The table below lists the maximum zone-centre phonon frequency without LO shift, volume per atom and bulk modulus of 11 crystals of space group Imm2, which I calculated with PET-OMat-S+D3(BJ) in UPET.

<table>
<tr><th>crystal</th><th>max. phonon at Γ, no LO shift (cm⁻¹)</th><th>volume per atom (Å³)</th><th>bulk modulus (GPa)</th></tr>
<tr><td>Zn2HgSe2S</td><td>274.97</td><td>23.6</td><td>60.12</td></tr>
<tr><td>Ga3In2AsP4</td><td>360.23</td><td>22.8</td><td>70.43</td></tr>
<tr><td>Al4GaAs5</td><td>369.54</td><td>22.8</td><td>71.90</td></tr>
<tr><td>Mg5TeSeS3</td><td>377.08</td><td>24.8</td><td>51.69</td></tr>
<tr><td>Si2Ge3Sn</td><td>397.77</td><td>23.5</td><td>65.26</td></tr>
<tr><td>TaNbP2</td><td>398.41</td><td>15.5</td><td>207.79</td></tr>
<tr><td>AlGa2As2P</td><td>425.27</td><td>21.9</td><td>73.40</td></tr>
<tr><td>Al5B2P7</td><td>688.49</td><td>17.4</td><td>101.61</td></tr>
<tr><td>AlB2AsP2</td><td>711.17</td><td>14.7</td><td>118.11</td></tr>
<tr><td>B3AsP2</td><td>810.34</td><td>12.1</td><td>149.48</td></tr>
<tr><td>GaB3P2N2</td><td>1166.23</td><td>14.0</td><td>56.25</td></tr>
</table>

As a rough rule, the larger the volume per atom, the lower the maximum zone-centre phonon frequency without LO shift, with some exceptions. I would point to Mg5TeSeS3 and Ga3In2AsP4 as a case that goes against this. Although Mg5TeSeS3 has the larger volume per atom (24.8 Å³, compared with 22.8 Å³), its maximum zone-centre phonon frequency without LO shift (377.08 cm⁻¹) is higher than that of Ga3In2AsP4 (360.23 cm⁻¹). Keep in mind that some of these crystals exist only on paper, and calculations like these do not show which of them can be made.